Calculations with HSE06 in the unnamed plane-wave code give the lattice parameter a and Fermi velocity for the 8 crystals of the CsCl type in the table below. The mean atomic mass is fixed by the composition, so it is given here without any calculation.

```
crystal  mean atomic mass (u)  a (Å)  mean Fermi velocity (×10⁵ m/s)
InPd                    110.6   3.27                          12.996
AlPt                    111.0   3.07                          11.327
AlPd                     66.7   3.05                          11.977
LiPd                     56.7   2.97                          12.254
AlRu                     64.0   2.97                           6.757
VRu                      76.0   2.97                           3.981
AlNi                     42.8   2.87                           9.603
GaCo                     64.3   2.84                           3.713
```

Of all the crystals in the table, InPd has the highest Fermi velocity, 12.996 ×10⁵ m/s, and GaCo the lowest, 3.713 ×10⁵ m/s. If we compare two crystals, the one with the larger lattice parameter a will in most cases also have the higher Fermi velocity. AlPt and LiPd go against the tendency. Although the lattice parameter a of AlPt is larger (3.07 Å versus 2.97 Å), its Fermi velocity is lower than that of LiPd (11.327 ×10⁵ m/s versus 12.254 ×10⁵ m/s). Of the crystals in the table, 3 contain palladium. Their mean Fermi velocity is 12.409 ×10⁵ m/s, while that of the others is 7.076 ×10⁵ m/s. In AlNi 9.603 ×10⁵ m/s, AlPd 11.977 ×10⁵ m/s, AlPt 11.327 ×10⁵ m/s, one element moves down its group, but the Fermi velocity does not follow a steady rise or fall.